The bulk modulus, Young's modulus, formation energy and mean nearest-neighbour distance of crystals of space group Cm

The table below lists the bulk modulus, Young's modulus, formation energy and mean nearest-neighbour distance of 7 crystals of space group Cm, all of which I calculated with MACE-MPA-0 in MACE.

```
crystal       bulk modulus (GPa)  Young's modulus (GPa)  formation energy (eV/atom)  mean nearest-neighbour distance (Å)
Al3Ga3As2P4                 84.5                 103.73                       -0.49                                2.400
Nb3CoNi7                   215.5                 246.38                       -0.24                                2.569
AlGa5P4N2                   76.6                  98.16                       -0.34                                2.152
Nb4CN3                     354.0                 364.11                       -0.82                                2.237
TiAlIn2SbAs3                39.4                  31.53                       -0.18                                2.576
Zr2Ta3NbN3                 233.9                 237.68                       -1.01                                2.184
MgCuO2                     120.7                  80.55                       -1.63                                1.970
```

In general I found that a larger mean nearest-neighbour distance goes together with a higher formation energy, but not in every case. For Nb4CN3 and AlGa5P4N2, the relation is reversed. The mean nearest-neighbour distance of Nb4CN3 is larger (2.237 Å against 2.152 Å), but its formation energy is lower (-0.82 eV/atom against -0.34 eV/atom). At the top of the range for formation energy is TiAlIn2SbAs3 with -0.18 eV/atom, and at the bottom is MgCuO2 with -1.63 eV/atom. For the 3 crystals that contain aluminium, I got a mean formation energy of -0.34 eV/atom, compared with -0.92 eV/atom for all other crystals in the table.